Calculated estimated Vickers hardness and elastic constant C44 for crystals that contain gallium

We calculate the estimated Vickers hardness and elastic constant C44 of 6 crystals that contain gallium with PBE+D3 in SIESTA 5.4.2 and collect the values in the table below.

```
crystal,structure,estimated Vickers hardness (GPa),C44 (GPa)
AlGaSbAs,P3m1,5.13,26.74
AlGaSbP,P3m1,5.48,28.33
GaSb,zinc blende,4.54,38.24
Ga3SbAs2,I-4m2,5.40,44.79
Ga3SbP2,I-4m2,5.99,48.28
GaN,wurtzite,16.23,95.12
```

In most pairs of crystals, the one with the higher elastic constant C44 also has the higher estimated Vickers hardness. GaSb and AlGaSbAs go against this tendency: GaSb has the higher elastic constant C44 (38.24 GPa against 26.74 GPa), yet its estimated Vickers hardness is lower (4.54 GPa against 5.13 GPa). The elastic constant C44 peaks at 95.12 GPa for GaN and bottoms out at 26.74 GPa for AlGaSbAs.